## Minimum direct gaps in crystals that contain zirconium

I ran PBE0@PBE calculations in GPAW 26.7.0 on 9 crystals that contain zirconium to get their minimum direct gaps. The table gives the results. The crystal structures were relaxed beforehand with r2SCAN, not with the method used here. The mean atomic mass is determined by the formula and is not a computed result.

<table>
<tr><th>crystal</th><th>structure</th><th>minimum direct gap (eV)</th><th>mean atomic mass (u)</th></tr>
<tr><td>Zr3HfO8</td><td>Pmm2</td><td>6.98</td><td>48.35</td></tr>
<tr><td>ZrHfO4</td><td>Pc</td><td>6.94</td><td>55.62</td></tr>
<tr><td>ZrSi2GeO8</td><td>C2</td><td>7.32</td><td>29.00</td></tr>
<tr><td>NaLaZr2O6</td><td>Imm2</td><td>6.42</td><td>44.03</td></tr>
<tr><td>Zr7P4O8</td><td>P-1</td><td>2.33</td><td>46.87</td></tr>
<tr><td>ZrHfO4</td><td>I4_1/a</td><td>7.04</td><td>55.62</td></tr>
<tr><td>ZrSi3Ge2N8</td><td>C2</td><td>4.05</td><td>30.91</td></tr>
<tr><td>Sr2ZrSnO6</td><td>Fm-3m</td><td>6.64</td><td>48.12</td></tr>
<tr><td>ZrO2</td><td>P4_2/nmc</td><td>6.88</td><td>41.07</td></tr>
</table>

The minimum direct gap ranges from 2.33 eV for Zr7P4O8 to 7.32 eV for ZrSi2GeO8. I see no clear relation between the minimum direct gap and the mean atomic mass in this table.